**Calculated band gap, surface energy and mean nearest-neighbour distance for films that contain magnesium**

The table below lists the band gap, surface energy and mean nearest-neighbour distance of 7 films that contain magnesium, all calculated with PBE+D3 in SIESTA 5.4.2.

| crystal | crystal structure | film | band gap (eV) | surface energy (J/m²) | mean nearest-neighbour distance (Å) |
|---|---|---|---|---|---|
| Mg2Zn3Te5(010) | R3m | 6.6 Å | 2.25 | 0.4 | 2.69 |
| MgZnTe2(11-20) | P3m1 | 6.6 Å | 2.57 | 0.4 | 2.69 |
| MgZn3CdSe5(11-20) | R3m | 6.1 Å | 2.22 | 0.6 | 2.48 |
| MgZnSe2(11-20) | R3m | 4.1 Å | 2.94 | 0.6 | 2.46 |
| MgO(001) | rock salt | 12.6 Å | 3.96 | 1.4 | 2.11 |
| MgPbO2(100) | P4/nmm | 8.0 Å | 0.31 | 1.2 | 2.10 |
| MgZnO2(010) | Cmmm | 7.9 Å | 0.00 | 3.5 | 1.93 |

As a rule, though with exceptions, the surface energy is lower where the mean nearest-neighbour distance is larger. This does not hold for MgO(001) and MgPbO2(100), though: the mean nearest-neighbour distance of MgO(001) is larger (2.11 Å compared with 2.10 Å), yet its surface energy is higher than that of MgPbO2(100) (1.4 J/m² compared with 1.2 J/m²).